### Table of calculated degree of spin polarisation near the Fermi level and density: crystals that contain nickel

Calculations with PBE in VASP 6.6.1 were carried out for 7 crystals that contain nickel. The resulting degree of spin polarisation near the Fermi level and density are summarized in the table.

| crystal | degree of spin polarisation (%) | density (g/cm³) |
|---|---|---|
| MnNi2Pt (P2/m) | 36.46 | 11.813 |
| Ni3Pt (R-3m) | 76.92 | 12.412 |
| Mn3Ni (Cu3Au type) | 14.85 | 8.681 |
| MnFeNi5Pt (Pmmm) | 41.33 | 10.397 |
| MnNi3Pt4 (P4mm) | 32.64 | 15.288 |
| ZrNi5 (F-43m) | 23.44 | 8.481 |
| MnNiBi2 (P-3m1) | 31.16 | 10.159 |

A broad positive relation between density and degree of spin polarisation near the Fermi level is seen: the crystals with a higher density mostly show a higher degree of spin polarisation near the Fermi level. One deviation is seen for MnNi3Pt4 compared with MnFeNi5Pt: the density is higher for MnNi3Pt4 (15.288 g/cm³) than for MnFeNi5Pt (10.397 g/cm³), whereas the degree of spin polarisation near the Fermi level of MnNi3Pt4 (32.64 %) is lower than that of MnFeNi5Pt (41.33 %). Values of the degree of spin polarisation near the Fermi level range from 14.85 % for Mn3Ni to 76.92 % for Ni3Pt. When the table is divided into the 4 crystals that contain platinum and the others, mean degrees of spin polarisation near the Fermi level of 46.84 % and 23.15 % are found, respectively.